Computed Young's modulus and elastic constant C33 of crystals that contain copper

The table lists Young's modulus and elastic constant C33 for 10 crystals that contain copper. All values were calculated with PET-MAD-S 1.6 in UPET.

```
crystal,structure,Young's modulus (GPa),C33 (GPa)
Ta2Al5Cu,P4/mmm,262.74,253
AlCu2Ru,P-3m1,164.94,287
Al4CuMo,I4/mmm,134.46,259
ZnCu,NiAs type,133.76,232
BaCu2AsP,I4mm,76.66,69
ZnCu2GeSe4,I-4,71.10,83
CuGeAsTe,R3m,64.18,111
GaCuTe2,I-42d,62.77,71
AlGaCuSe4,I-4,48.98,61
LiCuIBr,R3m,23.84,47
```

In most pairs of crystals, the one with the higher Young's modulus also has the higher elastic constant C33. Compare BaCu2AsP with CuGeAsTe. The Young's modulus of BaCu2AsP is higher: 76.66 GPa against 64.18 GPa. The elastic constant C33 of BaCu2AsP is lower: 69 GPa against 111 GPa.